**Computed values of mean nearest-neighbour distance, density, band gap and lattice parameter c for crystals of space group P3m1 that contain chlorine**

The table below lists the mean nearest-neighbour distance, density, band gap and lattice parameter c of 6 crystals of space group P3m1 that contain chlorine, calculated with LDA in GPAW 26.7.0.

```
crystal  mean nearest-neighbour distance (Å)  density (g/cm³)  band gap (eV)   c (Å)
NbBiCl                                 2.654             8.36           0.00  7.5295
Ag2ICl                                 2.568             5.61           0.59  6.9580
Hg2PCl                                 2.512             7.28           0.00  6.8814
CuSbPCl                                2.505             5.29           0.40  6.6926
Cd2PCl                                 2.495             4.69           0.00  6.6713
CuBiPCl                                2.550             6.91           0.31  6.5912
```

NbBiCl shows the largest lattice parameter c, 7.5295 Å, whereas CuBiPCl shows the smallest, 6.5912 Å. There is a general tendency for the lattice parameter c to be larger in crystals whose mean nearest-neighbour distance is larger. Comparing CuBiPCl with CuSbPCl gives a counterexample. The mean nearest-neighbour distance is larger for CuBiPCl (2.550 Å against 2.505 Å), while the lattice parameter c is smaller (6.5912 Å against 6.6926 Å). Measured band gaps are generally larger than those obtained with LDA.